**Crystals of space group P3m1: density and formation energy**

I ran PBE calculations in GPAW on 10 crystals of space group P3m1 to get their density and formation energy. The table gives the results.

```
crystal     density (g/cm³)  formation energy (eV/atom)
YAl2SiGe                3.9                     -0.4061
Al5InN6                 4.0                     -1.0367
NaAuCl2                 4.3                     -0.8520
AlGaInAs3               4.7                     -0.3362
Zn5HgTe3S3              5.4                     -0.4762
AlCoCu                  6.6                     -0.0255
ZnInNiAs                7.2                     -0.1179
TiSnPbC                 7.5                      0.4765
InAuSn                  9.6                     -0.1213
FeW3B8                 10.8                     -0.3100
```

Crystals with a higher formation energy mostly have a higher density as well, though not without exceptions. AlCoCu does not fit this: its formation energy is higher than that of FeW3B8 (-0.0255 eV/atom against -0.3100 eV/atom), yet its density is lower (6.6 g/cm³ against 10.8 g/cm³). In this set the formation energy is lowest for Al5InN6 (-1.0367 eV/atom) and highest for TiSnPbC (0.4765 eV/atom).